### Computed transverse speed of sound and lattice parameter c for crystals of space group R-3 that contain oxygen

Using MACE-MPA-0+D3(BJ) as implemented in MACE, we computed the transverse speed of sound and lattice parameter c of 8 crystals of space group R-3 that contain oxygen. The table below summarizes these values.

```
crystal     transverse speed of sound (km/s)   c (Å)
Mg6TeSeO12                             4.202  10.287
Li2TaNbO6                              4.040  13.837
LaMg2TaO6                              3.594  14.343
CaZrO3                                 3.513  15.291
NaLiN2O6                               2.999  16.124
La2TiPbO6                              2.290  13.870
La2SnPbO6                              2.260  14.634
La2MnCdO6                              1.824  13.398
```

Of all the entries, Mg6TeSeO12 reaches the highest transverse speed of sound, 4.202 km/s, whereas La2MnCdO6 shows the lowest, 1.824 km/s. Across these crystals, knowing the transverse speed of sound says little about the lattice parameter c. The 4 crystals that contain lanthanum have a mean transverse speed of sound of 2.492 km/s, while the others average 3.688 km/s.